## Density of states near the Fermi level and formation energy for a set of crystals of space group P3m1

In this exercise we work with 10 crystals of space group P3m1, whose density of states near the Fermi level and formation energy were computed at the PBEsol level in Quantum ESPRESSO.

| crystal | DOS within 0.2 eV of the Fermi level (states/eV per atom) | formation energy (eV/atom) |
|---|---|---|
| GePb3C2 | 0.222 | 1.1925 |
| Co2IN | 1.025 | 0.3048 |
| NiWMo | 1.056 | 0.2854 |
| InCoNi | 1.032 | 0.1189 |
| CrCuTeSe | 0.269 | -0.1269 |
| AlCuIr | 0.440 | -0.2033 |
| AlCuPt | 0.454 | -0.3415 |
| VW3CN3 | 0.431 | -0.5134 |
| InAgSO | 0.393 | -0.5143 |
| TaWMo2N4 | 0.343 | -0.7235 |

For this set, knowing density of states near the Fermi level tells us little about formation energy. Of all entries, GePb3C2 shows the highest formation energy (1.1925 eV/atom), while TaWMo2N4 shows the lowest (-0.7235 eV/atom).